For 9 films with (11-20) faces that contain carbon, the table gives the ionisation energy, minimum direct gap and electron affinity as we calculate them with HSE06, using VASP. A relaxation with PBEsol provides the crystal structures for these calculations.

```
crystal             crystal structure             film  ionisation energy (eV)  minimum direct gap (eV)  electron affinity (eV)
CsRb3CuIrC4(11-20)               P3m1            5.5 Å                   1.410                      0.5                     0.9
Sc3C2F(11-20)                   P-3m1            8.3 Å                   3.548                      1.2                     2.4
In2CS(11-20)                     P3m1            7.6 Å                   5.273                      1.2                     4.1
VGaC2(11-20)                   P6_3mc            8.2 Å                   4.875                      1.2                     3.8
TiSiC2(11-20)                    P3m1            6.5 Å                   4.665                      1.7                     3.0
Ga2CS(11-20)                      R3m           10.5 Å                   5.495                      1.9                     3.6
Al2CS(11-20)                      R3m            6.9 Å                   5.343                      2.0                     3.4
Al4C3(11-20)                     R-3m            6.7 Å                   5.252                      2.5                     3.0
SnC(11-20)                   wurtzite  3.6 Å, H-capped                   6.024                      4.8                     1.4
```

The ionisation energy ranges from 1.410 eV for CsRb3CuIrC4(11-20) to 6.024 eV for SnC(11-20). We see ionisation energy and minimum direct gap move together in most rows: a crystal with a higher ionisation energy usually has a larger minimum direct gap. In2CS(11-20) and TiSiC2(11-20) go against this tendency. The ionisation energy of In2CS(11-20) is higher (5.273 eV against 4.665 eV), yet its minimum direct gap is smaller (1.2 eV against 1.7 eV).